The minimum optical phonon frequency and refractive index given here for 15 crystals of space group Pm come from PBE calculations in VASP.

| crystal | min. optical phonon at Γ (cm⁻¹) | long-wavelength refractive index |
|---|---|---|
| MgCdGe2O4 | 43.1 | 2.04 |
| Al7GaN8 | 140.3 | 2.17 |
| MgCdPb2O4 | 45.6 | 2.18 |
| Al7InN8 | 103.9 | 2.21 |
| ScAl7N8 | 141.1 | 2.21 |
| Si3Ge2SnN8 | 90.6 | 2.24 |
| Al2GaBN4 | -158.2 | 2.25 |
| GaAlN2 | 117.1 | 2.27 |
| AlGaB2N4 | 202.8 | 2.28 |
| ScAl2GaN4 | 147.1 | 2.36 |
| Ga3AlN4 | 137.6 | 2.36 |
| YGa3N4 | 107.6 | 2.60 |
| Si7SnC8 | 121.2 | 2.74 |
| Al2AsP | 72.4 | 2.97 |
| Al3GaAs2P2 | 88.0 | 3.10 |

No clear link between refractive index and minimum optical phonon frequency appears here. With almost equal refractive index, 2.25 for Al2GaBN4 and 2.27 for GaAlN2, the two differ clearly in minimum optical phonon frequency: -158.2 cm⁻¹ against 117.1 cm⁻¹. The refractive index is highest for Al3GaAs2P2 and lowest for MgCdGe2O4, at 3.10 and 2.04. Mean refractive index: 2.29 for the 10 crystals that contain nitrogen, 2.61 for the rest. Phonon frequencies listed as negative are imaginary. A structure with such a mode is not stable in the form given.